This table gives calculated values of the maximum atomic spin moment and maximum gap near the Fermi level for 12 point defects in crystals that contain nitrogen. The calculations were carried out with WC in SIESTA 5.4.2. All structures had first been relaxed using PBE, and these calculations start from the relaxed geometries.

\begin{tabular}{lrrrr}
\hline
crystal & crystal structure & defect & max. spin moment of an atom (μB) & max. gap near the Fermi level (eV) \\
\hline
SiGeN2O & Cm & F-doped, cell of 30 atoms & 0.162 & 2.4 \\
Y2InN3 & Immm & Y vacancy, cell of 29 atoms & 0.260 & 1.4 \\
ScAl3N4 & Cm & Hf-doped, cell of 32 atoms & 0.262 & 3.0 \\
Si3N4 & P31c & N interstitial, cell of 29 atoms & 0.492 & 2.5 \\
AlB5N6 & P31m & B vacancy (site 2 of 2), cell of 35 atoms & 0.543 & 4.0 \\
Al2Ga3InN6 & P3m1 & N interstitial, cell of 37 atoms & 0.575 & 0.4 \\
InAlN2 & P3m1 & Al vacancy, cell of 35 atoms & 0.593 & 0.6 \\
Ge3N4 & P6\_3/m & C-doped, cell of 28 atoms & 0.601 & 0.9 \\
Si5GeN8 & Pm & Si vacancy (site 4 of 5), cell of 27 atoms & 0.854 & 3.1 \\
TaNbAl2N4O2 & P1 & Al vacancy (site 1 of 2), cell of 29 atoms & 0.879 & 2.4 \\
Si2GeN4 & Pm & Ge vacancy (site 2 of 2), cell of 27 atoms & 0.885 & 2.8 \\
Si3Ge3N8 & Pm & Si vacancy (site 2 of 3), cell of 41 atoms & 0.885 & 2.3 \\
\hline
\end{tabular}

In this table, the maximum gap near the Fermi level and the maximum atomic spin moment show no clear relation to each other. Among the crystals in the table, the B vacancy in AlB5N6 has the largest maximum gap near the Fermi level, at 4.0 eV, and the N interstitial in Al2Ga3InN6 the smallest, at 0.4 eV.